# Surface energy, ionisation energy and minimum direct gap of films that contain nitrogen

The table holds the surface energy, ionisation energy and minimum direct gap of 13 films that contain nitrogen. All values are my own calculations with PBE, run in Quantum ESPRESSO 7.5.

| crystal | crystal structure | film | surface energy (J/m²) | ionisation energy (eV) | minimum direct gap (eV) |
|---|---|---|---|---|---|
| Ba3BiN(10-10) | P6_3/mmc | 13.5 Å | 0.38 | 3.1 | 0.482 |
| Sc4AlInN6(010) | Pmmn | 14.2 Å | 2.47 | 3.3 | 0.549 |
| YSc2AlN4(010) | C2/m | 4.8 Å | 2.35 | 3.4 | 0.553 |
| GaIn2N3(100) | I-4m2 | 6.9 Å | 1.32 | 5.4 | 0.626 |
| YSc2In2N5(110) | C2/m | 9.4 Å | 1.78 | 4.0 | 0.666 |
| Sc2AlInN4(010) | C2/m | 7.9 Å | 2.06 | 4.0 | 0.674 |
| Sc4InN5(110) | I4/mmm | 4.6 Å | 1.03 | 3.7 | 1.007 |
| YScAlN3(11-20) | P3m1 | 8.0 Å | 2.01 | 3.2 | 1.076 |
| InN(11-20) | wurtzite | 3.6 Å | 1.04 | 5.4 | 1.256 |
| LaCuNCl(11-20) | R3m | 8.0 Å | 0.51 | 3.5 | 1.858 |
| AlGaAsN(11-20) | R3m | 3.6 Å | 0.16 | 5.6 | 2.230 |
| ScAl3N4(010) | Cm | 6.5 Å | 1.69 | 5.0 | 2.540 |
| BeSiN2(110) | I-42d | 10.1 Å | 2.41 | 6.1 | 2.616 |

The ionisation energy ranges from 3.1 eV for Ba3BiN(10-10) to 6.1 eV for BeSiN2(110). Crystals with a larger minimum direct gap mostly have a higher ionisation energy as well, though not without exceptions. Compare LaCuNCl(11-20) with GaIn2N3(100): the first has the larger minimum direct gap (1.858 eV against 0.626 eV) and still the lower ionisation energy (3.5 eV against 5.4 eV). I get a mean ionisation energy of 3.8 eV for the 7 crystals that contain scandium and 4.8 eV for the remaining ones.